Calculation of density and volume per atom for crystals that contain sulfur

The table lists the density and volume per atom of 10 crystals that contain sulfur, as calculated at the LDA+U level with Quantum ESPRESSO. The column for the mean atomic mass is given by the formula and does not depend on the calculations.

| crystal | structure | mean atomic mass (u) | density (g/cm³) | volume per atom (Å³) |
|---|---|---|---|---|
| MnCr2S4 | spinel | 41.0 | 3.77 | 18.058 |
| HfTiS6 | Pm | 52.3 | 4.71 | 18.455 |
| Cr2CdS4 | spinel | 49.2 | 4.41 | 18.538 |
| TiS2 | Fd-3m | 37.3 | 3.33 | 18.604 |
| HfS3 | P2_1/m | 68.7 | 5.93 | 19.241 |
| MnPS3 | C2/m | 36.4 | 3.11 | 19.439 |
| Zn4SeS3 | P3m1 | 54.6 | 4.66 | 19.443 |
| MgZn3S4 | P3m1 | 43.6 | 3.72 | 19.451 |
| Cd4SeS3 | P3m1 | 78.1 | 5.24 | 24.759 |
| Hg4SeS3 | P3m1 | 122.2 | 7.97 | 25.459 |

The highest density in the table is found for Hg4SeS3 (7.97 g/cm³), and the lowest for MnPS3 (3.11 g/cm³). Where the mean atomic mass is higher, the density is mostly higher too. Not every pair fits. For Zn4SeS3 the mean atomic mass is 54.6 u and the density is 4.66 g/cm³. For HfTiS6 they are 52.3 u and 4.71 g/cm³. The density of Zn4SeS3 is lower, although its mean atomic mass is higher. For the 3 entries that contain selenium, the density averages 5.96 g/cm³. The remaining entries average 4.14 g/cm³. Along the series Zn4SeS3 4.66 g/cm³, Cd4SeS3 5.24 g/cm³, Hg4SeS3 7.97 g/cm³, obtained by replacing one element with its heavier group homologues, a steady rise in the density is observed.